Table: shear modulus, Poisson's ratio, volume per atom and band gap for crystals that contain antimony

What follows are 13 crystals that contain antimony with their shear modulus, Poisson's ratio, volume per atom and band gap. Every value comes from our own r2SCAN calculations in the unnamed code.

```
crystal,shear modulus (GPa),Poisson's ratio,volume per atom (Å³),band gap (eV)
SbNO (I2_12_12_1),11.5,0.2908,20.0,1.59
InAlSb2 (I-42d),27.3,0.2672,32.1,1.01
NaLi2Lu3Rh3Sb3 (Imm2),53.2,0.2836,17.9,0.69
Ba2GaSbO6 (P4/mmm),99.5,0.2238,13.3,0.63
FeSbI (Pmn2_1),56.3,0.1850,22.3,0.55
Al3In3SbAs2P3 (Pm),36.6,0.2700,25.1,0.40
Ga2SbAs (Pmc2_1),39.7,0.2342,25.7,0.30
GaInSb2 (P-4m2),26.9,0.2604,32.0,0.00
In4GeSb2Se (I-42m),21.8,0.2917,32.5,0.00
LaSb (rock salt),32.8,0.2529,35.3,0.00
In6Sb3AsP2 (Pmm2),25.8,0.2878,30.7,0.00
Mo2SbP (P-6m2),104.8,0.2620,16.8,0.00
Y2BiSb (P4/mmm),38.4,0.2399,30.7,0.00
```

Of all the entries, In4GeSb2Se has the highest Poisson's ratio, at 0.2917, and FeSbI has the lowest, at 0.1850. There is a rough trend in the table: a higher Poisson's ratio mostly comes with a lower shear modulus. An exception to watch for is NaLi2Lu3Rh3Sb3. Its Poisson's ratio of 0.2836 is above the 0.2604 of GaInSb2, and still its shear modulus (53.2 GPa) is higher than that of GaInSb2 (26.9 GPa). Split the table in two: the 5 crystals that contain indium average 0.2754 in Poisson's ratio, and the rest average 0.2465.

Keep in mind that these calculations say nothing about whether every one of these crystals can actually be made. Some exist only on paper.